**Comparison of films that contain sulfur by ionisation energy, minimum direct gap and electron affinity**

The 13 films that contain sulfur in the table were treated with LDA in VASP 6.6.1, and their ionisation energy, minimum direct gap and electron affinity are given as calculated. Before these calculations, the geometries were relaxed with r2SCAN.

```
crystal         crystal structure    film  ionisation energy (eV)  minimum direct gap (eV)  electron affinity (eV)
CaSO4(100)                   Cmcm   3.5 Å                   7.446                     5.11                    2.34
PbSO3(010)                 P2_1/m  10.6 Å                   6.430                     2.99                    3.44
ZnS(110)              zinc blende   3.9 Å                   6.313                     2.75                    3.56
InAgS2(010)                Pna2_1   4.1 Å                   6.194                     2.13                    4.28
CdS(10-10)               wurtzite  10.7 Å                   6.162                     1.31                    4.85
SnSeS(110)                   Imma  10.6 Å                   6.015                     0.49                    5.53
Cd3SeS2(010)                 Imm2  12.6 Å                   5.987                     1.10                    4.88
InCdSbS(11-20)                R3m   8.8 Å                   5.328                     1.06                    4.26
HgGeS(11-20)                 P3m1   8.9 Å                   5.264                     1.05                    4.66
Li2S(11-20)              P6_3/mmc   5.8 Å                   5.211                     2.86                    2.35
SrS(001)                rock salt  17.9 Å                   4.784                     2.28                    2.51
ZrS2(100)                  Pca2_1  12.8 Å                   4.540                     1.26                    3.40
KBiS2(11-20)                 R-3m   6.1 Å                   4.486                     0.77                    3.71
```

The smallest minimum direct gap, 0.49 eV, belongs to SnSeS(110), and the largest, 5.11 eV, to CaSO4(100). Crystals with a larger electron affinity tend to have a smaller minimum direct gap. Compared with KBiS2(11-20), CdS(10-10) has a larger electron affinity (4.85 eV against 3.71 eV) but a larger minimum direct gap (1.31 eV against 0.77 eV), contrary to the trend.